## A table of maximum gap near the Fermi level and defect formation energy for point defects in crystals that contain titanium

For this table we took 8 point defects in crystals that contain titanium and ran PBEsol calculations in VASP 6.6.1 to get their maximum gap near the Fermi level and defect formation energy.

| crystal | crystal structure | defect | max. gap near the Fermi level (eV) | defect formation energy (eV) |
|---|---|---|---|---|
| HfTiO4 | P-42_1m | Hf vacancy, cell of 23 atoms | 2.23 | 16.524 |
| BaSr7Ti8O24 | Pm-3m | Sr vacancy (site 3 of 3), cell of 39 atoms | 1.96 | 8.768 |
| TiCdCu2S4 | I-42m | Ti vacancy, cell of 31 atoms | 0.35 | 6.145 |
| La2Ti2O7 | Cmc2_1 | O vacancy (site 3 of 7), cell of 43 atoms | 2.62 | 5.542 |
| Sr2TiMnO6 | Fm-3m | O vacancy, cell of 39 atoms | 0.56 | 3.580 |
| BaSrTi2O6 | Pmm2 | O interstitial, cell of 31 atoms | 1.89 | 1.546 |
| CaTiSiO5 | C2/c | Ti-on-Si antisite, cell of 32 atoms | 3.16 | -0.106 |
| TiSn3S8 | R-3m | Ti interstitial, cell of 25 atoms | 0.37 | -2.495 |

Here maximum gap near the Fermi level did not follow defect formation energy in either direction in any clear way. The highest defect formation energy in the table belonged to the Hf vacancy in HfTiO4 (16.524 eV), and the lowest defect formation energy belonged to the Ti interstitial in TiSn3S8 (-2.495 eV). Each defect was neutral, and its energy counted atoms as exchanged with the pure elements.